This page collects 16 point defects in crystals that contain oxygen together with their gap between filled and empty levels and maximum atomic spin moment, which we calculated with HSE03 using the unnamed plane-wave code. Structure relaxation was done separately with PBEsol before the calculations shown here.

```
crystal    crystal structure                                                                       defect  gap between filled and empty levels (eV)  max. spin moment of an atom (μB)
AlGaCu2O4               C2/m      Cu vacancy, +2.4% biaxial strain in the (10-10) plane, cell of 31 atoms                                       0.0                              0.32
AlGa2InO6                 Cm                                                   Co-doped, cell of 30 atoms                                       2.9                              2.90
BaScIO2                 Cmcm                                                   Se-doped, cell of 30 atoms                                       1.0                              0.72
ScAl3O6                   Cm                                   Al vacancy (site 2 of 3), cell of 29 atoms                                       0.6                              0.76
Si2SnO6                   C2                                                   Al-doped, cell of 36 atoms                                       0.3                              0.22
SiGe3O8                   C2                                                   In-doped, cell of 48 atoms                                       0.3                              0.32
SrTiO3                  Amm2                                                    V-doped, cell of 30 atoms                                       1.7                              0.75
ZrHfGe2O8                I-4                                                   Ga-doped, cell of 24 atoms                                       0.0                              0.14
WMoO6                 P4/nmm                                                    N-doped, cell of 32 atoms                                       0.0                              0.37
Zn2PHO5                  P-1                                                   Cu-doped, cell of 36 atoms                                       3.8                              0.78
ScInCu2O4              P-3m1  Cu-on-In antisite, −1% biaxial strain in the (0001) plane, cell of 32 atoms                                       0.5                              0.98
AlPO4                    I-4    Al-on-P antisite, −1% biaxial strain in the (001) plane, cell of 30 atoms                                       1.7                              0.40
TiO2                    Imma                               2.78% N, +3% biaxial strain in the (100) plane                                       2.1                              0.60
Mg3Zn2O5                R-3m                                   Mg vacancy (site 2 of 2), cell of 39 atoms                                       0.0                              0.31
Ba2ZrTiO6               P4mm                                                    N-doped, cell of 40 atoms                                       0.0                              0.62
ZnO                 wurtzite                                                                      4.17% N                                       0.0                              0.41
```

Sorting the table by maximum atomic spin moment shows the gap between filled and empty levels mostly rising with it, so crystals with a larger maximum atomic spin moment usually have a larger gap between filled and empty levels. The Cu-on-In antisite in ScInCu2O4 and TiO2 with 2.78% N break the pattern: the Cu-on-In antisite in ScInCu2O4 has the larger maximum atomic spin moment of the two (0.98 μB versus 0.60 μB), and still its gap between filled and empty levels (0.5 eV) is smaller than that of TiO2 with 2.78% N (2.1 eV). Of all the crystals in the table, Co-doped AlGa2InO6 has the largest maximum atomic spin moment at 2.90 μB, while Ga-doped ZrHfGe2O8 has the smallest at 0.14 μB.